Crystals of space group P3m1 that contain tellurium: elastic constant C11 and lattice parameter a

For 8 crystals of space group P3m1 that contain tellurium, the elastic constant C11 and lattice parameter a below were calculated with PBEsol in CP2K.

```
crystal    C11 (GPa)  a (Å)
Zn4TeSeS2      103.8  3.980
AlAgTe2         74.3  4.066
Cd3TeSeS        71.2  4.370
Cd4TeSe2S       69.0  4.354
Hg4TeSe2S       65.9  4.390
Cd2TeSe         65.8  4.481
Pb4TeSeS2       46.6  5.188
CdPbTe2         40.4  4.594
```

Pb4TeSeS2 has the largest lattice parameter a in the table, 5.188 Å. Zn4TeSeS2 has the smallest lattice parameter a, 3.980 Å. Where the elastic constant C11 is higher, the lattice parameter a tends to be smaller. Compare Cd3TeSeS and Cd4TeSe2S: Cd3TeSeS has the higher elastic constant C11 (71.2 GPa, 69.0 GPa), but the larger lattice parameter a (4.370 Å, 4.354 Å).